**Table of defect formation energy and gap between filled and empty levels for point defects in crystals that contain scandium**

Each row gives the calculated defect formation energy and gap between filled and empty levels for one of 12 point defects in crystals that contain scandium. The calculations used PBE, run in CP2K.

| crystal | crystal structure | defect | defect formation energy (eV) | gap between filled and empty levels (eV) |
|---|---|---|---|---|
| Sc2AlN3 | Immm | N vacancy (site 1 of 2), cell of 29 atoms | 3.19 | 0.00 |
| Sc5In2N7 | C2/m | Sc vacancy (site 2 of 3), cell of 41 atoms | 8.87 | 0.00 |
| Sc3Al4GaN8 | R-3m | N vacancy (next to 3 Al and 3 Sc), cell of 31 atoms | 4.07 | 0.00 |
| YScAlN3 | P3m1 | N vacancy (next to 3 Al and 3 Y), cell of 23 atoms | 3.08 | 0.00 |
| Sc2GeTe4 | I-4m2 | Sc vacancy (site 1 of 2), cell of 34 atoms | 3.41 | 0.00 |
| ScAlN2 | P-4m2 | Sc vacancy, cell of 31 atoms | 8.38 | 0.51 |
| YSc2InN4 | R3m | Sc-on-Y antisite, cell of 32 atoms | -0.45 | 0.76 |
| ScAlSb2 | R3m | Sc-on-Al antisite, cell of 28 atoms | -0.65 | 0.99 |
| Sc2Al3In3N8 | Cmm2 | In-on-Sc antisite (site 1 of 2), cell of 32 atoms | 3.44 | 1.46 |
| CuScO2 | P6_3/mmc | O vacancy, cell of 31 atoms | 5.19 | 1.54 |
| ScAl3O6 | R3 | O vacancy (site 2 of 2), cell of 39 atoms | 6.55 | 2.00 |
| ScAlGa2N4 | P-42m | Sc-on-Al antisite, cell of 32 atoms | -0.39 | 2.38 |

The defect formation energy and the gap between filled and empty levels show no evident connection here. With almost equal defect formation energies, 3.41 eV for the Sc vacancy in Sc2GeTe4 and 3.44 eV for the In-on-Sc antisite in Sc2Al3In3N8, the two crystals still differ markedly in gap between filled and empty levels: 0.00 eV against 1.46 eV. The highest defect formation energy in the table belongs to the Sc vacancy in Sc5In2N7 (8.87 eV), the lowest to the Sc-on-Al antisite in ScAlSb2 (-0.65 eV). The defects are neutral. Their energies refer to atoms exchanged with the pure elements.